The volume per atom and density of states near the Fermi level reported here for 10 crystals of space group Cmmm are calculated values. I obtained them with revPBE, as implemented in SIESTA 5.4.2, and list them in the table.

| crystal | volume per atom (Å³) | DOS within 0.2 eV of the Fermi level (states/eV per atom) |
|---|---|---|
| TiW | 16.43 | 1.43 |
| TiMo | 16.29 | 1.26 |
| HfWO4 | 12.39 | 0.79 |
| TaMo | 17.13 | 0.73 |
| TiSi | 14.91 | 0.60 |
| WMo | 16.16 | 0.53 |
| NbWO4 | 11.78 | 0.52 |
| TaNbO4 | 12.13 | 0.50 |
| VWO4 | 11.01 | 0.42 |
| TaIrO4 | 11.65 | 0.25 |

At 17.13 Å³, the volume per atom of TaMo is the largest in the table. The smallest volume per atom, 11.01 Å³, belongs to VWO4. As a rule, though not without exception, a crystal with a higher density of states near the Fermi level also has a larger volume per atom here. This does not hold for TiMo and TaMo. Although TiMo has the higher density of states near the Fermi level (1.26 states/eV per atom against 0.73 states/eV per atom), its volume per atom (16.29 Å³) is smaller than that of TaMo (17.13 Å³). Of the crystals in the table, 5 contain oxygen. Their volume per atom averages 11.79 Å³, against 16.18 Å³ for all others.